# Table of maximum atomic spin moment and density of states near the Fermi level for point defects in crystals that contain vanadium

The table lists the maximum atomic spin moment and density of states near the Fermi level of 8 point defects in crystals that contain vanadium, as calculated with r2SCAN+rVV10 in VASP 6.6.1. The crystal structures were relaxed with PBE+D3(BJ) before these calculations.

```
crystal  crystal structure                              defect  max. spin moment of an atom (μB)  DOS within 0.4 eV of the Fermi level (states/eV per atom)
VS2              CdI2 type                              25% Sb                               1.3                                                       0.51
VPBr                P6_3mc          Se-doped, cell of 24 atoms                               0.8                                                       0.42
VWTe2S2              P-6m2          Br-doped, cell of 24 atoms                               1.3                                                       0.34
VCrS4                P-6m2  Cr-on-V antisite, cell of 24 atoms                               1.6                                                       0.25
VWSe2S2               P3m1   S-on-V antisite, cell of 24 atoms                               0.5                                                       0.25
VW2MoS8               P3m1                            12.5% Sb                               0.9                                                       0.22
V2SeS3                P3m1          Te-doped, cell of 24 atoms                               1.0                                                       0.21
VW3S8                P-6m2                            11.1% Bi                               1.0                                                       0.19
```

- For these crystals, the maximum atomic spin moment shows no clear dependence on the density of states near the Fermi level.
- Among the crystals listed, the density of states near the Fermi level is highest for VS2 with 25% Sb at 0.51 states/eV per atom and lowest for VW3S8 with 11.1% Bi at 0.19 states/eV per atom.
- Averaged over the 4 crystals that contain tungsten, the density of states near the Fermi level is 0.25 states/eV per atom. Over the other crystals it is 0.35 states/eV per atom.